Results for crystals of space group P-4m2: formation energy and band gap

The table lists 10 crystals of space group P-4m2 with their formation energy and band gap, all calculated with PBEsol in Quantum ESPRESSO.

| crystal | formation energy (eV/atom) | band gap (eV) |
|---|---|---|
| Zr2Hf2SiGe3O16 | -2.79 | 4.43 |
| Mg4Te3Se | -0.91 | 2.11 |
| MgZnTe2 | -0.59 | 1.54 |
| AlGa3P4 | -0.45 | 1.46 |
| AlGa2SbN4 | -0.33 | 0.00 |
| HgCdTe2 | -0.24 | 0.00 |
| GaIn5P6 | -0.23 | 0.64 |
| Mg3Cu8Pd | -0.16 | 0.00 |
| Ge2SnPb | 0.17 | 0.00 |
| WSiC2 | 0.46 | 0.00 |

Sorting by formation energy roughly sorts by band gap as well, but in the opposite direction. This does not hold for GaIn5P6 against AlGa2SbN4. With -0.23 eV/atom its formation energy is higher than the -0.33 eV/atom of AlGa2SbN4, but its band gap is larger: 0.64 eV compared with 0.00 eV.

As a rule, PBEsol underestimates band gaps relative to measured values.